Crystals of space group Pbam that contain indium: lattice parameter a and formation energy

The lattice parameter a and formation energy given here for 10 crystals of space group Pbam that contain indium are computed values. They come from PBE calculations carried out with VASP 6.6.1. The mean atomic mass is not a calculated result. It follows directly from the chemical formula.

| crystal | mean atomic mass (u) | a (Å) | formation energy (eV/atom) |
|---|---|---|---|
| Nd5In4Co2 | 118.0 | 8.20 | −0.383 |
| Pr5In4Fe2 | 116.0 | 8.19 | −0.257 |
| Tm5Mn2In4 | 128.5 | 8.03 | −0.264 |
| Tb5In4Ni2 | 124.7 | 8.03 | −0.530 |
| Ho5In4Ni2 | 127.4 | 7.96 | −0.534 |
| La2InFeNi | 101.4 | 7.57 | −0.275 |
| Sm2InCoNi | 106.6 | 7.34 | −0.353 |
| Nd2InCo2 | 104.2 | 7.28 | −0.197 |
| Sm2InCo2 | 106.7 | 7.21 | −0.233 |
| In2Ni5As | 74.8 | 5.26 | −0.101 |

Of all crystals listed, Nd5In4Co2 has the largest lattice parameter a (8.20 Å). In2Ni5As has the smallest lattice parameter a (5.26 Å). In this table, lattice parameter a and mean atomic mass mostly rise together. A few crystals may depart from this. Pr5In4Fe2 and Ho5In4Ni2 run against this trend. Pr5In4Fe2 has the larger lattice parameter a (8.19 Å against 7.96 Å). Yet its mean atomic mass is lower, at 116.0 u against 127.4 u. La2InFeNi and Sm2InCo2 likewise depart from the tendency. Of the two, La2InFeNi has the larger lattice parameter a (7.57 Å against 7.21 Å). Its mean atomic mass (101.4 u) is still lower than that of Sm2InCo2 (106.7 u).